### Point defects in crystals that contain selenium: maximum shift of a host atom, defect formation energy, outward shift of the neighbours and gap between filled and empty levels

Calculated values of the maximum shift of a host atom, defect formation energy, outward shift of the neighbours and gap between filled and empty levels follow for 8 point defects in crystals that contain selenium. The method is PBE+D3(BJ), and the program is VASP.

| crystal | crystal structure | defect | max. shift of a host atom (Å) | defect formation energy (eV) | mean outward shift of neighbours (Å) | gap between filled and empty levels (eV) |
|---|---|---|---|---|---|---|
| ZrSnSeS3 | P3m1 | S vacancy (site 1 of 3), cell of 23 atoms | 0.67 | 1.846 | 0.015 | 0.49 |
| GaIn3Te2Se2 | P3m1 | Te-on-Se antisite (site 2 of 2), cell of 32 atoms | 0.08 | 0.450 | 0.073 | 0.11 |
| Sb4Se3SI4 | Pm | Se vacancy (site 2 of 3), cell of 23 atoms | 0.55 | 1.505 | −0.196 | 1.24 |
| HfSeS | P3m1 | Hf vacancy (next to 6 S), cell of 35 atoms | 1.16 | 7.460 | 0.283 | 0.25 |
| Sb2SeSI2 | Pmn2_1 | Sb-on-I antisite (site 2 of 2), cell of 24 atoms | 0.50 | 2.358 | −0.094 | 0.56 |
| Sb2Te2Se | P1 | Te-on-Sb antisite (site 1 of 4), cell of 30 atoms | 0.09 | 0.950 | 0.021 | 0.00 |
| Sb2As2Te3Se3 | R3m | Te vacancy (site 2 of 3), cell of 29 atoms | 0.31 | 1.357 | −0.208 | 0.27 |
| BiSb3Te4Se2 | Cm | Bi-on-Se antisite (next to 1 Bi and 5 Sb), cell of 30 atoms | 0.20 | 1.458 | 0.080 | 0.00 |

Averaged over the 4 crystals that contain sulfur, the gap between filled and empty levels is 0.64 eV. Averaged over the others, it is 0.10 eV. In most cases, a crystal whose gap between filled and empty levels is larger has a smaller outward shift of the neighbours. An exception: the Hf vacancy in HfSeS, with a larger gap between filled and empty levels than the Te-on-Sb antisite in Sb2Te2Se (0.25 eV against 0.00 eV), has an outward shift of the neighbours of 0.283 Å, which is larger than the 0.021 Å of the Te-on-Sb antisite in Sb2Te2Se.